For 7 crystals that contain selenium we calculated the densities of states near the Fermi level with LDA, using GPAW 26.7.0. The results are collected in the table below. Structural relaxation was done separately, with rev-vdW-DF2, ahead of the calculations reported here. Do not count the mean atomic mass among the computed results. It is fixed by the formula.

```
crystal,DOS within 0.2 eV of the Fermi level (states/eV per atom),mean atomic mass (u)
HfWSe4 (P3m1),0.323,113.04
NbWTeSe3 (P3m1),0.513,106.88
PtWSe4 (P2/m),0.550,115.80
SnTeSe (P-6m2),0.608,108.43
TiTeSe (P-6m2),0.623,84.81
Cu2SeBr2 (Pmmm),0.869,73.17
Nb2SeS3 (P3m1),0.896,60.16
```

The density of states near the Fermi level spans a range from 0.323 states/eV per atom for HfWSe4 up to 0.896 states/eV per atom for Nb2SeS3. The table shows an inverse tendency between mean atomic mass and density of states near the Fermi level. A higher mean atomic mass mostly comes with a lower density of states near the Fermi level. When PtWSe4 and HfWSe4 are compared, the tendency is reversed: PtWSe4 has the higher mean atomic mass, 115.80 u against 113.04 u, yet its density of states near the Fermi level is higher, 0.550 states/eV per atom against 0.323 states/eV per atom.